The table below lists the mean nearest-neighbour distance and density of states near the Fermi level of 9 crystals of four elements, calculated with r2SCAN in GPAW. The formula alone determines the mean atomic mass, so that column is not a result of the calculations.

| crystal | structure | mean nearest-neighbour distance (Å) | DOS within 0.2 eV of the Fermi level (states/eV per atom) | mean atomic mass (u) |
|---|---|---|---|---|
| InBBiAs | R3m | 2.2984 | 0.0 | 102.4 |
| Ni3PtSi3Ge | Pm | 2.3086 | 0.3 | 66.0 |
| NbMoSi2Ge2 | F222 | 2.5605 | 0.4 | 65.0 |
| Co2NiPtSi4 | Pm | 2.2839 | 0.2 | 60.5 |
| Cs2ZrPCl | P-6m2 | 3.0803 | 0.9 | 84.7 |
| Ba2TaPO6 | P4/mmm | 2.1597 | 0.0 | 58.3 |
| Co2PdPtGe4 | Pm | 2.3950 | 0.3 | 88.7 |
| In2NiAgAu | P3m1 | 2.6801 | 0.5 | 118.6 |
| HfTiCo4Ge4 | Cmmm | 2.4032 | 0.6 | 75.3 |

Where the mean nearest-neighbour distance is larger, the density of states near the Fermi level is usually higher too. Not every pair follows this. For InBBiAs and Co2NiPtSi4 the mean nearest-neighbour distance is 2.2984 Å and 2.2839 Å, and the density of states near the Fermi level is 0.0 states/eV per atom and 0.2 states/eV per atom, so InBBiAs has the larger mean nearest-neighbour distance but the lower density of states near the Fermi level.